Bromine-doped crystals: substitution energy, distance to the site's neighbours, change in volume per atom and density of states near the Fermi level from calculation

All values of substitution energy, distance to the site's neighbours, change in volume per atom and density of states near the Fermi level in this table come from r2SCAN calculations performed with the unnamed plane-wave code on 10 bromine-doped crystals.

| crystal | crystal structure | defect | substitution energy (eV) | mean distance to neighbours (Å) | change in volume (%) | DOS within 0.4 eV of the Fermi level (states/eV per atom) |
|---|---|---|---|---|---|---|
| Ni3Se4 | C2/m | Br-doped, cell of 28 atoms | 0.164 | 2.58 | 1.19 | 0.624 |
| RuO2 | P4_2/mnm | Br-doped, cell of 24 atoms | 4.005 | 2.29 | 5.70 | 0.602 |
| Hf5Te4 | I4/m | Br-doped, cell of 27 atoms | 0.771 | 2.89 | -0.98 | 0.520 |
| PdTe | NiAs type | Br-doped, cell of 32 atoms | 0.091 | 2.92 | -0.04 | 0.517 |
| Nb3Se4 | P6_3/m | Br-doped, cell of 42 atoms | 0.887 | 2.83 | 0.78 | 0.391 |
| NaSc2AgTe4 | P4/mmm | Br-doped, cell of 32 atoms | -0.312 | 3.09 | -0.09 | 0.254 |
| MoP2 | Cmc2_1 | Br-doped, cell of 36 atoms | 2.329 | 2.43 | 1.38 | 0.202 |
| HfC | rock salt | Br-doped, cell of 32 atoms | 2.726 | 2.55 | 3.68 | 0.190 |
| Cu2GeS3 | Imm2 | Br-doped, cell of 30 atoms | 0.988 | 2.71 | 2.80 | 0.187 |
| CuAsS | Pnma | Br-doped, cell of 24 atoms | 0.812 | 2.63 | 2.92 | 0.182 |

Among these crystals, Br-doped RuO2 has the highest substitution energy, 4.005 eV, and Br-doped NaSc2AgTe4 the lowest substitution energy, -0.312 eV. Crystals with a larger distance to the site's neighbours tend to have a lower substitution energy. An exception is Br-doped Nb3Se4: its distance to the site's neighbours (2.83 Å) is larger than that of Br-doped Ni3Se4 (2.58 Å), yet its substitution energy, 0.887 eV, is higher than that of Br-doped Ni3Se4 (0.164 eV). Defect energies are for neutral defects, with atoms exchanged with the pure elements.